# Crystals that contain nickel: shear modulus, density and transverse speed of sound

We calculate the shear modulus, density and transverse speed of sound of 10 crystals that contain nickel with EAM, using LAMMPS 22 Jul 2025, and collect the results in the table below. The mean atomic mass needs no calculation, since the formula fixes it.

```
crystal	structure	shear modulus (GPa)	density (g/cm³)	transverse speed of sound (km/s)	mean atomic mass (u)
Ta8Ni3Pt	I4_122	52	15.71	1.8	151.6
NiAg3	P-6m2	35	9.98	1.9	95.6
FeNi4Pt3	I4/mmm	54	15.17	1.9	109.5
CoNi2Pt2	Imm2	55	15.18	1.9	113.3
FeNi2Pt2	R-3m	54	14.65	1.9	112.7
AlCoNiPt	Pmm2	47	10.79	2.1	84.9
Co2Ni6Pd3Pt	Pmm2	57	11.08	2.3	82.0
Co3Ni2Ag	P-3m1	47	9.05	2.3	67.0
Fe2Co3Ni6Pt	Pm	66	10.34	2.5	69.6
Ti2NiW	P4/mmm	65	9.01	2.7	84.6
```

- For transverse speed of sound, the values run between 1.8 km/s for Ta8Ni3Pt and 2.7 km/s for Ti2NiW.
- Crystals with a higher mean atomic mass mostly have a lower transverse speed of sound.
- The tendency does not hold for Ti2NiW and Co3Ni2Ag. With 84.6 u against 67.0 u, Ti2NiW has the higher mean atomic mass, yet its transverse speed of sound (2.7 km/s) is higher than that of Co3Ni2Ag (2.3 km/s).
- AlCoNiPt and Ti2NiW show that a similar mean atomic mass (84.9 u and 84.6 u) can go with clearly different transverse speeds of sound (2.1 km/s and 2.7 km/s).